### Calculated product of resistivity and mean free path and transverse speed of sound of crystals of space group Amm2

The table lists the product of resistivity and mean free path and transverse speed of sound of 11 crystals of space group Amm2, which I calculated with PBEsol in the unnamed code.

| crystal | resistivity × mean free path (×10⁻¹⁶ Ω m²) | transverse speed of sound (km/s) |
|---|---|---|
| Al3NiCuRu | 11.0 | 3.25 |
| TiTaNbN3 | 15.0 | 4.64 |
| TiNbSi4 | 15.1 | 4.56 |
| Ta2WN3 | 13.0 | 3.73 |
| ZrHfTi2N2 | 14.4 | 3.77 |
| TiTaAl4 | 13.7 | 3.81 |
| Mo2Si3Ge | 53.4 | 5.04 |
| Ta2NbCN2 | 19.2 | 3.83 |
| Al3NiCuRh | 10.9 | 2.97 |
| V3CN2 | 16.9 | 5.24 |
| Nb3CN2 | 19.9 | 4.59 |

As a tendency, I see a higher transverse speed of sound in the crystals whose product of resistivity and mean free path is larger. Compared with TiTaNbN3, Ta2NbCN2 has a larger product of resistivity and mean free path (19.2 ×10⁻¹⁶ Ω m² against 15.0 ×10⁻¹⁶ Ω m²) and still a transverse speed of sound that is lower (3.83 km/s against 4.64 km/s). Taking the 3 crystals that contain aluminium separately, I get a mean transverse speed of sound of 3.34 km/s. The other crystals average 4.42 km/s. Some of these crystals exist only on paper, and calculations like these do not tell whether all of them can be made.